### Calculated linear thermal expansion coefficient at 300 K, Debye temperature and Young's modulus of crystals of space group P-43m

Calculations with PET-OMAD-S in UPET 0.3.1 gave the linear thermal expansion coefficient at 300 K, Debye temperature and Young's modulus of 9 crystals of space group P-43m, which are collected in the table below.

```
crystal      linear thermal expansion at 300 K (×10⁻⁶/K)  elastic Debye temperature (K)  Young's modulus (GPa)
Al3BN4                                                 3                           1086                    386
Ga3BN4                                                 4                            717                    317
In3BN4                                                 5                            506                    220
Li4Al4Si3Ge                                           13                            582                    117
TaCu3Te4                                              13                            181                     47
CaMg7Ge4                                              18                            377                     79
Mg4Ag3PdSb4                                           18                            215                     56
Mg4Ag3AuSb4                                           18                            185                     45
Na7LiS4                                               28                            344                     40
```

Of the crystals in the table, Al3BN4 had the highest Debye temperature, at 1086 K, and TaCu3Te4 the lowest, at 181 K. A higher Debye temperature was usually found in the crystals whose Young's modulus was higher. Compared with Na7LiS4, TaCu3Te4 had a higher Young's modulus, 47 GPa against 40 GPa, and yet a lower Debye temperature, 181 K against 344 K, contrary to the tendency. The Debye temperature decreased steadily along the series Al3BN4 1086 K, Ga3BN4 717 K, In3BN4 506 K, in which a single element was replaced by the one below it in the same group. Splitting the table gave a mean Debye temperature of 770 K for the 3 crystals that contain boron and of 314 K for the others.